# Young's modulus, elastic constant C11 and density of states near the Fermi level of crystals that contain iridium

Below are Young's modulus, elastic constant C11 and density of states near the Fermi level of 9 crystals that contain iridium. All values were calculated with PBEsol using Quantum ESPRESSO 7.5.

```
crystal     structure  Young's modulus (GPa)  C11 (GPa)  DOS within 0.2 eV of the Fermi level (states/eV per atom)
IrRu           P4/mmm                 609.37      738.2                                                      0.889
Al2Ir           P-62m                 210.02      330.9                                                      0.242
IrRu            P-3m1                 466.51      660.0                                                      0.846
VIr3       Cu3Au type                 587.00      597.0                                                      0.561
LiIr          WC type                 176.01      417.2                                                      0.631
TaIr3      Cu3Au type                 560.05      579.7                                                      0.363
IrWGe2        Heusler                 190.70      387.8                                                      0.569
TiIr3      Cu3Au type                 471.00      484.4                                                      0.683
Ir2Sb    antifluorite                 185.65      322.1                                                      0.327
```

- IrRu (P4/mmm) has the highest density of states near the Fermi level in the table, 0.889 states/eV per atom, and Al2Ir the lowest, 0.242 states/eV per atom.
- The density of states near the Fermi level and the elastic constant C11 tend to increase together across the table.
- Compare LiIr with VIr3: density of states near the Fermi level 0.631 states/eV per atom and 0.561 states/eV per atom, elastic constant C11 417.2 GPa and 597.0 GPa. Here the higher density of states near the Fermi level comes with the lower elastic constant C11.